### Calculated mean nearest-neighbour distance and electron affinity: films that contain sulfur

The table below collects the mean nearest-neighbour distance and electron affinity for 13 films that contain sulfur, computed with PBEsol in GPAW 26.7.0.

| crystal | crystal structure | film | mean nearest-neighbour distance (Å) | electron affinity (eV) |
|---|---|---|---|---|
| Bi2SO2(100) | I4/mmm | 7.6 Å | 2.2794 | 3.37 |
| CdS(10-10) | wurtzite | 10.7 Å | 2.4651 | 4.50 |
| Zn5Te2S3(110) | – | 10 Å, Te at the surface | 2.3237 | 3.37 |
| Li2S(111) | antifluorite | 16.4 Å | 2.4490 | 1.17 |
| BaNa2S2(11-20) | P-3m1 | 11.4 Å | 2.8153 | 2.02 |
| PdSeS(001) | P2_1/c | 5.8 Å | 2.2676 | 4.67 |
| GaInS3(11-20) | R3c | 6.4 Å | 2.3507 | 4.99 |
| Ga2SeS(100) | Pmn2_1 | 5.6 Å | 2.3324 | 5.11 |
| CuAgS(100) | Cmcm | 7.8 Å | 2.2608 | 4.11 |
| Na3AsS4(001) | I-43m | 14.0 Å | 2.4341 | 4.32 |
| Cu2GeS3(010) | Cc | 11.1 Å | 2.2363 | 4.62 |
| ZrHfS4(010) | P2_1/c | 12.5 Å | 2.4587 | 5.51 |
| Zn3TeSeS(100) | Imm2 | 8.1 Å | 2.3752 | 3.74 |

Sorting these crystals by mean nearest-neighbour distance tells us nothing clear about their electron affinity. If we look down the electron affinity column, ZrHfS4(010) has the largest electron affinity, 5.51 eV, while Li2S(111) has the smallest electron affinity, 1.17 eV. Similar mean nearest-neighbour distance doesn't mean similar electron affinity, as CdS(10-10) (2.4651 Å) and Li2S(111) (2.4490 Å) show with an electron affinity of 4.50 eV and 1.17 eV respectively.